The transverse speed of sound, Poisson's ratio and volume per atom of 17 crystals of space group Cm were calculated with EAM in LAMMPS 22 Jul 2025, and the results are collected in the following table.

\begin{tabular}{lrrr}
\hline
crystal & transverse speed of sound (km/s) & Poisson's ratio & volume per atom (Å³) \\
\hline
FeCo2Pd3 & 2.135 & 0.38 & 13.2 \\
Co2Ni3Cu & 2.812 & 0.31 & 11.2 \\
Co2Ni3Cu2 & 2.852 & 0.30 & 11.2 \\
FeCo3Ni & 2.584 & 0.34 & 11.2 \\
Al2CoPd6 & 2.235 & 0.36 & 14.7 \\
Ti2Al3Cu & 2.835 & 0.31 & 16.3 \\
FeCo4Pd & 2.385 & 0.36 & 11.9 \\
Cu4AgPt & 1.550 & 0.37 & 13.0 \\
FeCoNi4Pt3 & 1.957 & 0.37 & 11.9 \\
Al5CoPt & 2.688 & 0.32 & 15.1 \\
Cu3AgPt & 1.695 & 0.36 & 13.3 \\
Fe3CoNi3 & 2.471 & 0.34 & 11.2 \\
TiAu4Pt4 & 1.269 & 0.43 & 16.1 \\
Fe3CoPt3 & 1.508 & 0.40 & 12.4 \\
NiCu2Pt & 2.112 & 0.35 & 11.7 \\
Fe2CoNi & 2.338 & 0.36 & 11.3 \\
Ni2PdPt2 & 1.918 & 0.38 & 13.2 \\
\hline
\end{tabular}

The transverse speed of sound ranges from 1.269 km/s for TiAu4Pt4 up to 2.852 km/s for Co2Ni3Cu2. Broadly speaking, the crystals with a higher Poisson's ratio are those with a lower transverse speed of sound, though the link is a tendency rather than a rule. One exception is FeCo2Pd3 compared with Cu3AgPt. Its Poisson's ratio of 0.38 exceeds the 0.36 of Cu3AgPt, while its transverse speed of sound of 2.135 km/s is higher than the 1.695 km/s of Cu3AgPt. For the 8 crystals that contain platinum, the transverse speed of sound averages 1.837 km/s, whereas the remaining crystals have a mean of 2.516 km/s.